### Calculated minimum direct gaps for a set of crystals of space group R3m

Calculations with SIESTA 5.4.2 at the PW91 level supply the minimum direct gaps of the 17 crystals of space group R3m assembled in the table. Before these calculations, all structures were relaxed using PBEsol. Unlike the other entries, the mean atomic mass is taken from the formula rather than from the calculations.

```
crystal    mean atomic mass (u)  minimum direct gap (eV)
Y2Sc2InN5                  45.3                    1.296
AlBN2                      16.5                    4.009
VCoNiSi3                   42.1                    0.879
AlGa3AsP3                  50.5                    1.492
BaSrTi2O6                  41.7                    2.109
K4ZnAsP                    46.8                    1.062
PtSn3SeS7                  71.2                    0.789
GaInN2                     53.1                    0.330
Sc2O3                      27.6                    3.616
Sc2AlInN4                  36.0                    1.616
Cd5SeS4                    76.9                    0.919
Y2Sc2GaN5                  40.7                    1.214
ZrSi4C5                    26.4                    0.983
B2PN                       16.7                    1.500
Pb5TeSeS3                 133.9                    0.445
SiC                        20.0                    3.208
Cd4HgTe5                  128.8                    0.436
```

The data suggest that the minimum direct gap is generally smaller in crystals whose mean atomic mass is higher. A counterexample is provided by AlGa3AsP3, whose mean atomic mass is higher than that of ZrSi4C5 (50.5 u against 26.4 u) while its minimum direct gap is larger (1.492 eV against 0.983 eV). Of the crystals in the table, AlBN2 has the largest minimum direct gap, at 4.009 eV, while GaInN2 has the smallest, at 0.330 eV.